# Young's modulus and volume per atom, computed for crystals that contain niobium

Below you'll find the Young's modulus and volume per atom of 11 crystals that contain niobium. Everything was calculated in UPET at the PET-OMat-S level. Just to be clear, the mean atomic mass comes from the formula, not from the calculations.

| crystal | structure | mean atomic mass (u) | Young's modulus (GPa) | volume per atom (Å³) |
|---|---|---|---|---|
| HfTaNb2N4 | Pmm2 | 75.16 | 414 | 11.0 |
| TaNbWC3 | I4mm | 82.29 | 429 | 11.1 |
| TaNb5C6 | Amm2 | 59.80 | 231 | 11.7 |
| Hf2NbFeO8 | Cmm2 | 52.81 | 235 | 12.2 |
| NbAlCoNi | P4mm | 59.38 | 216 | 13.0 |
| Hf2Nb4B2C3 | C2 | 71.48 | 346 | 13.2 |
| NbFePb2O6 | Amm2 | 65.91 | 95 | 13.7 |
| Nb2VSi6 | C222 | 45.03 | 297 | 14.2 |
| Nb3Cr3Ga2 | R32 | 71.77 | 163 | 14.9 |
| Nb2Mo3 | R-3m | 94.73 | 208 | 16.7 |
| Nb6BiSb | Pm-3 | 111.02 | 119 | 19.2 |

Crystals with a larger volume per atom mostly have a lower Young's modulus. One exception is Hf2Nb4B2C3 against TaNb5C6: Hf2Nb4B2C3 has the larger volume per atom (13.2 Å³ versus 11.7 Å³), but its Young's modulus is higher, 346 GPa versus 231 GPa. The highest Young's modulus in the table belongs to TaNbWC3, at 429 GPa, and the lowest to NbFePb2O6, at 95 GPa. Take the 3 crystals that contain tantalum: mean Young's modulus 358 GPa. The others: mean Young's modulus 210 GPa.